Here we look at 8 lead-doped crystals. For each one, the distance to the site's neighbours, change in volume per atom and substitution energy were calculated with PBE, using VASP.

| crystal | crystal structure | defect | mean distance to neighbours (Å) | change in volume (%) | substitution energy (eV) |
|---|---|---|---|---|---|
| AlBN2 | P-4m2 | Pb-doped, cell of 32 atoms | 2.1625 | 4.889 | 8.661 |
| InAgO2 | P6_3/mmc | Pb-doped, cell of 32 atoms | 2.2942 | 2.156 | 1.813 |
| Ta2WMoN4 | P-6m2 | Pb-doped, cell of 32 atoms | 2.3919 | 3.169 | 6.411 |
| Cu3Ag3N2 | P-4m2 | Pb-doped, cell of 32 atoms | 2.6654 | 2.401 | 0.370 |
| Al2GaInP4 | P-42m | Pb-doped, cell of 32 atoms | 2.6886 | 1.271 | 1.745 |
| GaInCu2S4 | I-4 | Pb-doped, cell of 32 atoms | 2.7877 | 5.649 | 1.824 |
| AlGa | Aem2 | Pb-doped, cell of 32 atoms | 3.2323 | 0.564 | 0.624 |
| LaSbTe | Cmme | Pb-doped, +0.8% biaxial strain in the (110) plane, cell of 24 atoms | 3.3608 | 0.465 | 0.711 |

In most cases, a crystal whose substitution energy is higher also has a larger change in volume per atom. Compare Pb-doped Al2GaInP4 with Pb-doped Cu3Ag3N2. Although Pb-doped Al2GaInP4 has the higher substitution energy of the two (1.745 eV and 0.370 eV), its change in volume per atom of 1.271 % is smaller than the 2.401 % of Pb-doped Cu3Ag3N2. The mean substitution energy is 5.147 eV for the 3 crystals that contain nitrogen, and 1.343 eV for those that do not. Here the defects carry no charge, and atoms are taken from or given to the pure elements.